Results for crystals of space group Fm-3m that contain oxygen: degree of spin polarisation near the Fermi level, band gap and lattice parameter a

The table lists 7 crystals of space group Fm-3m that contain oxygen with their degree of spin polarisation near the Fermi level, band gap and lattice parameter a. All values were calculated with PBEsol in GPAW.

\begin{tabular}{lrrr}
\hline
crystal & degree of spin polarisation (\%) & band gap (eV) & a (Å) \\
\hline
Ba2CaIrO6 & 26 & 0.000 & 8.32 \\
Ba2SrIrO6 & 28 & 0.000 & 8.53 \\
Ca2ZrRuO6 & 67 & 0.000 & 7.93 \\
ZrRuPb2O6 & 74 & 0.000 & 8.04 \\
Sr2CoWO6 & 97 & 0.000 & 7.86 \\
Ba2CoMoO6 & 99 & 0.000 & 8.00 \\
Sr2CrWO6 & 100 & 0.000 & 7.78 \\
\hline
\end{tabular}

The largest lattice parameter a belongs to Ba2SrIrO6, at 8.53 Å. The smallest belongs to Sr2CrWO6, at 7.78 Å. The degree of spin polarisation near the Fermi level and the lattice parameter a tend to move in opposite directions. A higher degree of spin polarisation near the Fermi level usually comes with a smaller lattice parameter a.

An exception to the trend: Ba2SrIrO6 has a higher degree of spin polarisation near the Fermi level than Ba2CaIrO6 (28 % against 26 %), but a larger lattice parameter a (8.53 Å against 8.32 Å). Of the crystals in the table, 3 contain barium. They average 8.28 Å in lattice parameter a. The remaining crystals average 7.90 Å.